Computed data for crystals of space group Pm that contain tellurium: volume per atom, shear modulus, Debye temperature and Poisson's ratio

We calculated the volume per atom, shear modulus, Debye temperature and Poisson's ratio of 11 crystals of space group Pm that contain tellurium with MACE-MPA-0 in MACE 0.3.16. The table collects the results.

| crystal | volume per atom (Å³) | shear modulus (GPa) | elastic Debye temperature (K) | Poisson's ratio |
|---|---|---|---|---|
| Ge2BiSb3Te8 | 30.9 | 9.5 | 128.1 | 0.387 |
| Sn2BiSb3Te8 | 32.6 | 9.0 | 122.3 | 0.378 |
| Mg8TeSeS6 | 25.0 | 16.5 | 295.9 | 0.349 |
| Mg4TeS3 | 25.8 | 16.4 | 285.5 | 0.344 |
| Mg4TeSe2S | 27.9 | 16.1 | 251.5 | 0.337 |
| Zn2BeHgTe4 | 29.6 | 20.5 | 199.4 | 0.310 |
| Zn6TeSe3S2 | 23.4 | 25.0 | 263.9 | 0.303 |
| BiSb2As5Te6 | 29.3 | 15.5 | 167.2 | 0.302 |
| SnPbTeS | 32.5 | 11.2 | 140.2 | 0.298 |
| Bi2SbAs5Te6 | 30.0 | 14.3 | 156.8 | 0.294 |
| TiTaTe2Se2 | 27.6 | 14.1 | 160.8 | 0.209 |

Crystals with a higher Debye temperature tend to have a smaller volume per atom. One exception is Zn2BeHgTe4, whose Debye temperature (199.4 K) is higher than that of TiTaTe2Se2 (160.8 K) while its volume per atom (29.6 Å³) is larger than that of TiTaTe2Se2 (27.6 Å³).